Crystals with the rock-salt structure: elastic constant C11, elastic constant C12 and lattice parameter a

Here we look at 12 crystals with the rock-salt structure. The table shows their elastic constant C11, elastic constant C12 and lattice parameter a. We calculated these values with SevenNet-l3i5, using SevenNet 0.13.0.

| crystal | C11 (GPa) | C12 (GPa) | a (Å) |
|---|---|---|---|
| ThTe | 179.58 | 10 | 6.3201 |
| SrS | 97.84 | 23 | 6.0627 |
| SnS | 123.28 | 26 | 5.8448 |
| CdSe | 102.64 | 46 | 5.7493 |
| ThS | 223.24 | 70 | 5.7195 |
| YS | 197.62 | 45 | 5.5407 |
| ZnSe | 105.51 | 52 | 5.3751 |
| NbAs | 399.45 | 29 | 5.2592 |
| GaP | 177.16 | 34 | 5.1028 |
| NbC | 652.38 | 119 | 4.5055 |
| MgO | 240.33 | 81 | 4.2547 |
| AlN | 390.49 | 208 | 4.0635 |

Which crystal has the largest lattice parameter a? The answer is ThTe, with 6.3201 Å. The smallest lattice parameter a is found for AlN, with 4.0635 Å. A pattern appears when we sort by lattice parameter a. As the lattice parameter a becomes larger, the elastic constant C12 mostly becomes lower. Some crystals may break the pattern. Not every crystal follows this trend. Compare ThS with GaP. ThS has the larger lattice parameter a of the two, 5.7195 Å against 5.1028 Å. Yet its elastic constant C12 is higher, 70 GPa against 34 GPa. The same kind of exception appears with CdSe and NbAs. With 5.7493 Å, CdSe has the larger lattice parameter a of the two, since NbAs has 5.2592 Å. Its elastic constant C12, however, is higher. It is 46 GPa for CdSe and 29 GPa for NbAs. Take the 4 crystals that contain sulfur. Their lattice parameter a averages 5.7919 Å. The other crystals average 5.0788 Å.